### Table of maximum gap near the Fermi level and maximum shift of a host atom for aluminium interstitials

This table gives the maximum gap near the Fermi level and maximum shift of a host atom of 17 aluminium interstitials. All values were calculated with PBEsol using VASP 6.6.1.

```
crystal     crystal structure                                                                    defect  max. gap near the Fermi level (eV)  max. shift of a host atom (Å)
AlAs              zinc blende                                         Al interstitial, cell of 55 atoms                               0.541                           0.13
Al5GaP6                    Pm                                         Al interstitial, cell of 25 atoms                               0.547                           0.18
Al3SbAs2                I-4m2                                         Al interstitial, cell of 31 atoms                               0.602                           0.19
Al4AsP3                   R3m                                         Al interstitial, cell of 49 atoms                               0.390                           0.19
InAlSb2                 P-4m2                                         Al interstitial, cell of 33 atoms                               0.552                           0.23
ScAl2InO6               P-3m1                                         Al interstitial, cell of 31 atoms                               1.555                           0.32
AlGaAsP                  Pmm2                                         Al interstitial, cell of 33 atoms                               0.230                           0.34
InAlN2                   P3m1                                         Al interstitial, cell of 37 atoms                               0.786                           0.93
GaAlN2                   P3m1                                         Al interstitial, cell of 37 atoms                               1.295                           1.15
AlGa2N3                    Cm                                         Al interstitial, cell of 37 atoms                               1.201                           1.17
Al3InO6                   R-3                                         Al interstitial, cell of 31 atoms                               2.401                           1.40
AlGa4As5                 Imm2                                         Al interstitial, cell of 31 atoms                               0.508                           2.43
KAlSiO4                  P6_3                                         Al interstitial, cell of 43 atoms                               2.514                           2.47
AlGa2InP4                 R3m                                         Al interstitial, cell of 33 atoms                               0.387                           2.50
AlGa3As2P2               P3m1                                         Al interstitial, cell of 33 atoms                               0.807                           2.53
AlGaInSb3                Imm2  Al interstitial, +2% biaxial strain in the (100) plane, cell of 31 atoms                               0.260                           2.66
AlGaIn2Sb4                 Pm                                         Al interstitial, cell of 33 atoms                               0.260                           2.67
```

I could not identify a clear trend linking the maximum gaps near the Fermi level to the maximum shifts of a host atom in this set. In this set, the maximum shift of a host atom is largest for the Al interstitial in AlGaIn2Sb4 and smallest for the Al interstitial in AlAs. The 9 crystals that contain gallium have a mean maximum shift of a host atom of 1.74 Å, compared with 0.73 Å for the others. The maximum gap near the Fermi level of the Al interstitial in Al4AsP3 (0.390 eV) is close to that of the Al interstitial in AlGa2InP4 (0.387 eV), whereas the maximum shift of a host atom is 0.19 Å for the Al interstitial in Al4AsP3 and 2.50 Å for the Al interstitial in AlGa2InP4.